For this exercise, the lattice parameter b and density of 6 crystals of space group Pmn2_1 that contain germanium were calculated with PW91, using SIESTA, and collected in the table below.

| crystal | b (Å) | density (g/cm³) |
|---|---|---|
| Ir2SiGe | 5.660 | 13.11 |
| Pt2SiGe | 5.868 | 12.44 |
| Pd2SiGe | 5.873 | 8.12 |
| CoNiGe2 | 5.372 | 8.03 |
| Ni2SiGe | 5.434 | 6.91 |
| ZrTiGe2 | 6.929 | 6.61 |

Sorting the crystals by density left their lattice parameter b values in no recognisable order. The values Ni2SiGe 6.91 g/cm³, Pd2SiGe 8.12 g/cm³, Pt2SiGe 12.44 g/cm³ showed the density rising at each step as one element was taken further down its group.